Listed here are the mean nearest-neighbour distance, net spin moment per atom, degree of spin polarisation near the Fermi level and density of 9 crystals that contain silver. Each value was computed with PBE in VASP 6.6.1.

\begin{tabular}{lrrrrr}
\hline
crystal & structure & mean nearest-neighbour distance (Å) & net moment per atom (μB) & degree of spin polarisation (\%) & density (g/cm³) \\
\hline
MnAgP & P-62m & 2.548 & 1.41 & 29.29 & 6.54 \\
Fe2Co3Ag3 & Pmmm & 2.605 & 1.34 & 65.20 & 9.22 \\
Mn2CoAgSb2 & R3m & 2.538 & 1.34 & 69.90 & 7.52 \\
Mn2GaAg4Si & R-3m & 2.759 & 1.02 & 15.31 & 8.07 \\
MnInNiAg & P4mm & 2.716 & 0.97 & 29.78 & 8.62 \\
LiV2AgO4 & P2/m & 1.982 & 0.50 & 98.57 & 4.90 \\
CoNi3Ag2Sn2 & Pm & 2.637 & 0.22 & 35.85 & 9.46 \\
CoAgAu2Sn4 & P2/m & 2.695 & 0.08 & 13.41 & 9.88 \\
Al4CoNi2Ag & Pmmm & 2.517 & 0.08 & 15.97 & 6.23 \\
\hline
\end{tabular}

In general, the larger the mean nearest-neighbour distance, the higher the density. Not every pair fits. For Mn2GaAg4Si the mean nearest-neighbour distance is 2.759 Å, for CoNi3Ag2Sn2 it is 2.637 Å, so Mn2GaAg4Si has the larger mean nearest-neighbour distance. Its density, 8.07 g/cm³, is still lower than that of CoNi3Ag2Sn2, 9.46 g/cm³. The mean nearest-neighbour distance is largest for Mn2GaAg4Si (2.759 Å) and smallest for LiV2AgO4 (1.982 Å).